### Density, formation energy and volume per atom across crystals that contain iron

For 7 crystals that contain iron, PET-OMat-S calculations in UPET 0.3.1 yield the density, formation energy and volume per atom shown in the table.

| crystal | structure | density (g/cm³) | formation energy (eV/atom) | volume per atom (Å³) |
|---|---|---|---|---|
| Mn3Fe4Pt | P4/mmm | 10.2 | 0.07 | 11.89 |
| Fe13Co3 | P4/mmm | 8.2 | -0.03 | 11.49 |
| Zn2Fe3Co3C2 | P4mm | 7.9 | -0.03 | 10.54 |
| Fe2NiPt2 | I4mm | 14.0 | -0.08 | 13.28 |
| FeCoNi3Pt3 | Pmm2 | 14.1 | -0.12 | 12.93 |
| Fe3Ni3Pt2 | P-4m2 | 12.1 | -0.15 | 12.56 |
| FeCu2SnS4 | Fmm2 | 4.5 | -0.34 | 19.96 |

FeCoNi3Pt3 tops the table in density with 14.1 g/cm³. FeCu2SnS4 sits at the bottom with 4.5 g/cm³. These results do not tie the volume per atom to the density in any consistent way. To obtain density, divide the mean atomic mass in u by the volume per atom in Å³, then multiply by 1.6605 to express it in g/cm³. For the 4 crystals that contain platinum, the density averages 12.6 g/cm³. The rest average 6.9 g/cm³.